Listed here are 11 crystals of space group C2/c that contain fluorine together with their maximum atomic spin moment and band gap on the k-point mesh. The values come from r2SCAN calculations run in VASP. Structural relaxation was done beforehand, with PBE+U. Zero stands for any gap under 0.1 eV. The column for mean atomic mass needs no calculation, since the formula determines it.

| crystal | max. spin moment of an atom (μB) | gap on the k-point mesh (eV) | mean atomic mass (u) |
|---|---|---|---|
| CrCdF5 | 2.9 | 2.62 | 37.06 |
| Li2CrF5 | 2.9 | 2.61 | 20.11 |
| MnZnF5 | 3.8 | 1.26 | 30.76 |
| CsFeCuF6 | 4.2 | 1.26 | 40.70 |
| NaMnF5 | 2.8 | 1.12 | 24.70 |
| NaNiCu2F7 | 1.7 | 1.01 | 31.07 |
| MgVF5 | 1.9 | 0.99 | 24.32 |
| LiV2F7 | 1.9 | 0.81 | 24.18 |
| NiSbO2F2 | 1.8 | 0.34 | 41.74 |
| NbNiO2F2 | 1.1 | 0.20 | 36.93 |
| KNi2F6 | 2.1 | 0.00 | 30.05 |

The maximum atomic spin moment is largest for CsFeCuF6 and smallest for NbNiO2F2, with values of 4.2 μB and 1.1 μB. Crystals with a larger maximum atomic spin moment tend to have a larger band gap on the k-point mesh as well. Compare KNi2F6 with NaNiCu2F7: the maximum atomic spin moment is 2.1 μB for KNi2F6 and 1.7 μB for NaNiCu2F7, so KNi2F6 has the larger maximum atomic spin moment. Its band gap on the k-point mesh, however, is smaller, 0.00 eV against 1.01 eV. The same kind of exception appears for CsFeCuF6 and CrCdF5. Of the two, CsFeCuF6 has the larger maximum atomic spin moment, 4.2 μB against 2.9 μB, but its band gap on the k-point mesh is smaller: 1.26 eV against 2.62 eV for CrCdF5. Of the crystals listed, 4 contain nickel. Their mean maximum atomic spin moment is 1.7 μB, compared with 2.9 μB for the others.